## Calculated density, volume per atom, formation energy and minimum direct gap of crystals that contain boron

The table lists the density, volume per atom, formation energy and minimum direct gap of 7 crystals that contain boron, calculated with r2SCAN in VASP 6.6.1.

```
crystal          density (g/cm³)  volume per atom (Å³)  formation energy (eV/atom)  minimum direct gap (eV)
Al2BP3 (I-4m2)              2.51                  17.4                      -0.429                      1.4
Al2BAsP2 (P3m1)             3.04                  18.3                      -0.301                      0.9
NaZnBO3 (C2/c)              4.06                  10.0                      -2.125                      3.8
Al2B3Sb5 (Imm2)             5.18                  22.3                       0.221                      0.3
CuBSe2 (I-42d)              5.70                  16.9                      -0.192                      1.7
B3Sb2As (I-4m2)             5.84                  16.6                       0.236                      0.9
InTlB2O6 (R-3)              6.57                  11.0                      -2.025                      2.8
```

In most cases, the volume per atom is smaller where the minimum direct gap is larger. Al2BP3 departs from this trend: its minimum direct gap of 1.4 eV exceeds the 0.9 eV of B3Sb2As, yet its volume per atom of 17.4 Å³ is larger than the 16.6 Å³ of B3Sb2As. Crystals that contain aluminium, 3 in number, average 0.9 eV in minimum direct gap, while the rest average 2.3 eV.